**Calculated band gap and volume per atom for crystals that contain phosphorus**

For 7 crystals that contain phosphorus, band gap and volume per atom were computed using HSE06 in VASP, and the results are collected below. Unlike the other columns, the mean atomic mass needs no calculation, only the formula.

| crystal | structure | mean atomic mass (u) | band gap (eV) | volume per atom (Å³) |
|---|---|---|---|---|
| BP | zinc blende | 20.89 | 2.0 | 11.5 |
| Al2GaP3 | Imm2 | 36.10 | 2.3 | 20.5 |
| Al2GaP3 | I-4m2 | 36.10 | 2.3 | 20.5 |
| Ga2AsP | P4/mmm | 61.34 | 0.0 | 17.9 |
| GaInP2 | P-4m2 | 61.62 | 1.8 | 22.9 |
| GaIn3P4 | P-4m2 | 67.26 | 1.5 | 24.3 |
| InP | zinc blende | 72.90 | 1.4 | 25.8 |

Broadly, where the mean atomic mass is higher, the volume per atom is larger too. Ga2AsP and Al2GaP3 (Imm2) go against this: Ga2AsP has the higher mean atomic mass (61.34 u against 36.10 u), yet its volume per atom is smaller, 17.9 Å³ against 20.5 Å³. The 3 crystals that contain indium have a mean volume per atom of 24.3 Å³. The others average 17.6 Å³.